## Longitudinal speed of sound, lattice parameter c and lattice parameter b of crystals of space group Cmmm that contain oxygen from calculation

For 6 crystals of space group Cmmm that contain oxygen, the longitudinal speed of sound, lattice parameter c and lattice parameter b given in the table were obtained from PBEsol calculations performed with CP2K.

\begin{tabular}{lrrr}
\hline
crystal & longitudinal speed of sound (km/s) & c (Å) & b (Å) \\
\hline
NbWO4 & 7.3 & 2.7646 & 7.036 \\
HfSnO4 & 6.3 & 3.2118 & 6.857 \\
HfGeO4 & 6.8 & 3.0665 & 6.649 \\
HfSiO4 & 7.6 & 2.9572 & 6.487 \\
TiSiO4 & 9.1 & 2.7965 & 6.308 \\
SiGeO4 & 9.3 & 2.8126 & 6.178 \\
\hline
\end{tabular}

Of all entries, SiGeO4 shows the highest longitudinal speed of sound, 9.3 km/s, and HfSnO4 the lowest, 6.3 km/s. A lower longitudinal speed of sound is mostly found in crystals whose lattice parameter b is larger. Not all pairs follow the trend. For NbWO4, the lattice parameter b is larger than for HfSnO4 (7.036 Å against 6.857 Å), while the longitudinal speed of sound of NbWO4 (7.3 km/s) is higher than that of HfSnO4 (6.3 km/s). A mean longitudinal speed of sound of 8.7 km/s is found for the 3 crystals that contain silicon, against 6.8 km/s for the remaining crystals. The series HfSiO4 7.6 km/s, HfGeO4 6.8 km/s, HfSnO4 6.3 km/s shows a longitudinal speed of sound that decreases with every step down the group of the changing element.